### Computed mean nearest-neighbour distance and density of crystals of space group P4mm

r2SCAN calculations in GPAW supplied the mean nearest-neighbour distance and density of the 12 crystals of space group P4mm in the following table. Only the mean atomic mass is not a computed value. It is given by the formula of each crystal.

| crystal | mean nearest-neighbour distance (Å) | mean atomic mass (u) | density (g/cm³) |
|---|---|---|---|
| KNaAl2Ge2 | 2.816 | 43.55 | 3.0 |
| Ta2Mo2Si7Ge | 2.626 | 68.59 | 8.0 |
| Pd2SiGe | 2.499 | 78.39 | 8.7 |
| BaPd2BiAs | 2.793 | 126.81 | 8.3 |
| BaSrZrHfO6 | 2.241 | 59.07 | 6.8 |
| Cu3Se2 | 2.447 | 69.72 | 6.9 |
| BaCd2AsP | 2.769 | 93.61 | 5.2 |
| TiCu2Mo | 2.605 | 67.73 | 8.1 |
| CaIn2Si2 | 2.784 | 65.18 | 3.9 |
| TiAlCoIr | 2.552 | 81.50 | 10.2 |
| ZrHf2MoN4 | 2.179 | 75.02 | 10.9 |
| CaLi2ZrAs4 | 2.688 | 55.61 | 4.8 |

Sorting the table by density shows the mean atomic mass increasing for the most part. The tendency fails for TiCu2Mo relative to BaCd2AsP: the density is higher for TiCu2Mo (8.1 g/cm³, as against 5.2 g/cm³), whereas the mean atomic mass is lower (67.73 u, as against 93.61 u). The lower density of BaCd2AsP compared with TiCu2Mo, despite its heavier atoms, is explained by the volume per atom: 30.1 Å³ for BaCd2AsP against 14.0 Å³ for TiCu2Mo. ZrHf2MoN4 and BaPd2BiAs likewise depart from the tendency. With 10.9 g/cm³ against 8.3 g/cm³, ZrHf2MoN4 has the higher density, but its mean atomic mass (75.02 u) is lower than that of BaPd2BiAs (126.81 u). Density is mean atomic mass over volume per atom, so the larger volume per atom of BaPd2BiAs (25.2 Å³ against 11.4 Å³ for ZrHf2MoN4) accounts for its lower density, even though its atoms are heavier. For the 3 crystals that contain molybdenum, the mean density comes to 9.0 g/cm³. The remaining crystals average 6.4 g/cm³. Of the crystals in the table, ZrHf2MoN4 has the highest density, at 10.9 g/cm³, and KNaAl2Ge2 the lowest, at 3.0 g/cm³.